# Results for point defects in crystals that contain bromine: maximum atomic spin moment, change in volume per atom, gap between filled and empty levels and distance to the site's neighbours

For 8 point defects in crystals that contain bromine, I calculated the maximum atomic spin moment, change in volume per atom, gap between filled and empty levels and distance to the site's neighbours with r2SCAN in VASP, and the results are in the table below.

<table>
<tr><th>crystal</th><th>crystal structure</th><th>defect</th><th>max. spin moment of an atom (μB)</th><th>change in volume (%)</th><th>gap between filled and empty levels (eV)</th><th>mean distance to neighbours (Å)</th></tr>
<tr><td>CsRbIBr</td><td>P4/mmm</td><td>12.5% Te</td><td>0.451</td><td>-0.02</td><td>0.000</td><td>3.73</td></tr>
<tr><td>ZnH8Br2N4</td><td>C2/m</td><td>Si-doped, cell of 30 atoms</td><td>0.228</td><td>13.91</td><td>1.112</td><td>1.47</td></tr>
<tr><td>CsCdBr3</td><td>cubic perovskite</td><td>25% Au</td><td>0.357</td><td>1.54</td><td>0.211</td><td>2.77</td></tr>
<tr><td>Li3BrCl2</td><td>Immm</td><td>Se-doped, cell of 30 atoms</td><td>0.471</td><td>0.22</td><td>1.180</td><td>2.68</td></tr>
<tr><td>Cs3RbBr4</td><td>Im-3m</td><td>Se-doped, cell of 32 atoms</td><td>0.495</td><td>0.27</td><td>0.000</td><td>3.73</td></tr>
<tr><td>RbBr</td><td>rock salt</td><td>6.25% S</td><td>0.522</td><td>-0.30</td><td>0.000</td><td>3.44</td></tr>
<tr><td>LaBr2Cl</td><td>Pm</td><td>25% Ca</td><td>0.262</td><td>0.52</td><td>0.095</td><td>3.08</td></tr>
<tr><td>Y2CdP2Br2</td><td>R3m</td><td>12.5% Se</td><td>0.088</td><td>-1.25</td><td>0.000</td><td>2.86</td></tr>
</table>

There is a tendency for a larger gap between filled and empty levels to come with a smaller distance to the site's neighbours. Se-doped Li3BrCl2 doesn't follow this. Its gap between filled and empty levels is larger than that of Si-doped ZnH8Br2N4 (1.180 eV against 1.112 eV), yet its distance to the site's neighbours, 2.68 Å, is larger than the 1.47 Å of Si-doped ZnH8Br2N4.